Calculated with RPBE in GPAW 26.7.0, the band gap and density of 8 crystals of three elements are collected in the table below.

```
crystal,structure,band gap (eV),density (g/cm³)
YInN2,R-3m,1.398,6.84
Sr3CaSi8,R32,0.000,3.07
InB2N3,Cm,2.341,4.37
Al5GaAs6,Pmm2,1.365,3.74
RbCdF3,cubic perovskite,3.235,4.42
Ni2SeS,P-6m2,0.000,6.38
Pb2SbCl,P3m1,0.587,5.92
MgZn3Te4,P-43m,1.257,4.77
```

There is no clear link between band gap and density among these crystals. With 6.84 g/cm³, YInN2 has the highest density listed, while Sr3CaSi8 has the lowest at 3.07 g/cm³. As is usual for RPBE, the volumes here are likely slightly larger than measured and the densities slightly lower.